Crystals of space group Pmm2: maximum atomic spin moments

For 17 crystals of space group Pmm2, I computed the maximum atomic spin moments with VASP at the PBEsol level, and the results are collected in the following table. All structures had first been relaxed using PBE. The column of mean atomic masses is derived from the formulas alone.

| crystal | max. spin moment of an atom (μB) | mean atomic mass (u) |
|---|---|---|
| TaCo8NiW2 | 0.0 | 90 |
| Cd2CuSnO4 | 0.5 | 59 |
| TaNb2Co8Ni | 0.6 | 75 |
| ZrCo6Mo | 0.7 | 68 |
| ScHf2V | 1.1 | 113 |
| Co2NiMo | 1.3 | 68 |
| NbCo2Ni | 1.4 | 67 |
| ZrHf2MoO8 | 1.7 | 56 |
| ZnCoPdPt | 1.9 | 106 |
| Ta3Mn3Sb2 | 2.4 | 119 |
| FeCo2Ni | 2.6 | 58 |
| MnFeCo2Ni4 | 3.1 | 58 |
| Mn2FeCo3Ni6 | 3.1 | 58 |
| FeNiCuPd | 3.2 | 71 |
| FeNiPdPt | 3.2 | 104 |
| MnFe2Co7Pt2 | 3.3 | 81 |
| MnFe2Ni7Pt2 | 3.5 | 81 |

No clear trend links the mean atomic masses in the table to the maximum atomic spin moments.